**Computed density, volume per atom and band gap across crystals that contain sulfur**

Each row below is one of 9 crystals that contain sulfur, with its density, volume per atom and band gap as calculated by SIESTA 5.4.2 using PBEsol.

```
crystal        structure  density (g/cm³)  volume per atom (Å³)  band gap (eV)
HgS               P6_3mc             7.73                 24.99          0.000
Ti4FeS8             C2/m             4.01                 16.05          0.000
Co2NiS4           spinel             5.14                 14.05          0.000
Cd2Hg6Se3S5         P3m1             7.07                 26.80          0.000
VGaS4               Cmmm             3.70                 18.64          0.000
Li6CS              P-6m2             1.44                 12.35          0.000
In2Ag2Te3S            C2             5.78                 30.91          0.178
Lu2HgS4           spinel             6.73                 23.92          0.254
PbS          zinc blende             5.60                 35.50          0.715
```

If you sort by volume per atom, PbS comes out on top with 35.50 Å³, while Li6CS sits at the bottom with 12.35 Å³. There is a general trend in the table for the volume per atom to be larger where the density is higher.

One exception is HgS. Its density is higher than that of PbS (7.73 g/cm³ against 5.60 g/cm³), yet its volume per atom is smaller (24.99 Å³ against 35.50 Å³). In this workflow, density is computed as mean atomic mass over volume per atom. A factor of 1.6605 converts u/Å³ into g/cm³. Keep in mind that PBEsol tends to give band gaps below the measured values.